### Point defects in crystals that contain oxygen: calculated gap between filled and empty levels and change in volume per atom

This section collects the gap between filled and empty levels and change in volume per atom of 8 point defects in crystals that contain oxygen. Every value was obtained from r2SCAN+D4 calculations carried out in the unnamed plane-wave code.

| crystal | crystal structure | defect | gap between filled and empty levels (eV) | change in volume (%) |
|---|---|---|---|---|
| LiC2O2 | C2/m | P-doped, cell of 50 atoms | 1.160 | 3.3 |
| LiO | P6_3/mmc | Be-doped, cell of 32 atoms | 1.104 | 1.6 |
| Ca2Ga2O5 | Ima2 | P-doped, cell of 36 atoms | 1.077 | 6.3 |
| Sr3SiO | Pnma | S-doped, cell of 40 atoms | 0.819 | 4.1 |
| AuO | P2_1/c | S-doped, cell of 32 atoms | 0.321 | 2.3 |
| SiO2 | P4_12_12 | P-doped, cell of 48 atoms | 0.000 | 1.4 |
| BiSeO | I4/mmm | P-doped, cell of 30 atoms | 0.000 | −0.5 |
| Zn3AlInO6 | R3m | Ga-doped, cell of 44 atoms | 0.000 | 0.6 |

On the whole, the gap between filled and empty levels follows the change in volume per atom, with crystals of larger change in volume per atom mostly showing a larger gap between filled and empty levels. Comparing P-doped Ca2Ga2O5 with P-doped LiC2O2 shows a departure from the tendency: P-doped Ca2Ga2O5 has the larger change in volume per atom (6.3 % versus 3.3 %) but the smaller gap between filled and empty levels (1.077 eV versus 1.160 eV). The same kind of departure appears for S-doped Sr3SiO and Be-doped LiO. The change in volume per atom is larger for S-doped Sr3SiO than for Be-doped LiO (4.1 % and 1.6 %), and yet the gap between filled and empty levels of S-doped Sr3SiO is smaller (0.819 eV, compared with 1.104 eV).